Listed below are the change in volume per atom and substitution energy of 10 selenium-doped crystals, as calculated with PET-MAD-S 1.6 in UPET.

| crystal | crystal structure | defect | change in volume (%) | substitution energy (eV) |
|---|---|---|---|---|
| AlInSbN | R3m | Se-doped, cell of 28 atoms | −1.147 | −1.711 |
| Al3SbAs2 | Imm2 | Se-doped, cell of 30 atoms | −1.358 | −1.104 |
| Al2GaSb3 | Imm2 | Se-doped, cell of 30 atoms | −1.029 | −0.500 |
| In4SbAs2P | P3m1 | Se-doped, cell of 32 atoms | 1.508 | −0.455 |
| Al2Ga3As2P3 | Cm | Se-doped, cell of 30 atoms | 0.242 | −0.367 |
| Ga5SbAs4 | R3m | Se-doped, cell of 30 atoms | 1.003 | 0.063 |
| SnS | Pnma | Se-doped, cell of 32 atoms | 0.716 | 0.136 |
| PdS | P4_2/m | Se-doped, cell of 32 atoms | 0.865 | 0.271 |
| Ti2P | P-62m | Se-doped, cell of 27 atoms | 0.787 | 0.712 |
| NbB | Cmcm | Se-doped, cell of 28 atoms | 2.906 | 3.031 |

- On the whole, substitution energy follows change in volume per atom: where the change in volume per atom is larger, the substitution energy tends to be higher.
- Against this tendency, Se-doped In4SbAs2P has a larger change in volume per atom than Se-doped SnS (1.508 % against 0.716 %) but a lower substitution energy (−0.455 eV against 0.136 eV).
- The highest substitution energy in the table belongs to Se-doped NbB, at 3.031 eV, and the lowest to Se-doped AlInSbN, at −1.711 eV.
- Averaged over the 4 crystals that contain aluminium, the substitution energy is −0.921 eV, against 0.626 eV for the rest.

The defects are neutral, and their energies are for atoms exchanged with the pure elements.